Table of density of states near the Fermi level, work function and net spin moment per atom for films that contain cobalt

GPAW calculations with PBE gave the density of states near the Fermi level, work function and net spin moment per atom of the 18 films that contain cobalt in the table.

| crystal | crystal structure | film | DOS within 0.2 eV of the Fermi level (states/eV per atom) | work function (eV) | net moment per atom (μB) |
|---|---|---|---|---|---|
| Al2CoNi(001) | Cmcm | 6.1 Å | 0.573 | 4.81 | 0.0 |
| CoAs(001) | Pnma | 5.9 Å | 0.602 | 4.87 | 0.0 |
| CoNi3B2(110) | Fmm2 | 3.6 Å | 0.909 | 4.65 | 0.3 |
| CoGe(110) | CsCl type | 4.1 Å | 0.904 | 4.52 | 0.3 |
| AlCo2B(110) | – | 8 Å, B at the surface | 0.674 | 4.69 | 0.4 |
| CoCu2Ag(110) | P4/mmm | 3.8 Å | 0.616 | 4.59 | 0.4 |
| Co3Ge2(11-20) | P-6m2 | 7.9 Å | 1.074 | 4.80 | 0.6 |
| CoCu2(001) | – | 11 Å, Co at the surface | 0.899 | 4.84 | 0.6 |
| ZnCo(10-10) | NiAs type | 6.8 Å | 0.893 | 4.48 | 0.7 |
| FeCoNi2B2(110) | Fmm2 | 3.6 Å | 0.814 | 4.50 | 0.7 |
| Co3Cu2(0001) | – | 10 Å, Cu at the surface | 0.838 | 4.94 | 1.0 |
| CoNiPt(100) | Imm2 | 4.0 Å | 1.261 | 4.72 | 1.1 |
| CoPt(101) | P4/mmm | 10.9 Å | 1.175 | 5.16 | 1.2 |
| CoRh(11-20) | R-3m | 6.6 Å | 1.423 | 4.45 | 1.3 |
| Co3Ag(111) | Cu3Au type | 8.5 Å | 0.963 | 4.87 | 1.4 |
| FeCoNi(11-20) | P3m1 | 6.0 Å | 1.006 | 4.85 | 1.7 |
| FeCo(010) | P2_1/m | 8.0 Å | 0.939 | 4.82 | 2.3 |
| Fe2Co(110) | Cmme | 4.6 Å | 1.048 | 4.33 | 2.4 |

Sorting by density of states near the Fermi level roughly sorts by net spin moment per atom as well, with larger net spin moments per atom mostly among crystals of higher density of states near the Fermi level. The tendency fails for CoNi3B2(110) compared with FeCoNi2B2(110). Its density of states near the Fermi level is higher (0.909 states/eV per atom against 0.814 states/eV per atom), but its net spin moment per atom is smaller (0.3 μB against 0.7 μB). The 4 crystals that contain iron have a mean net spin moment per atom of 1.8 μB, the others one of 0.7 μB.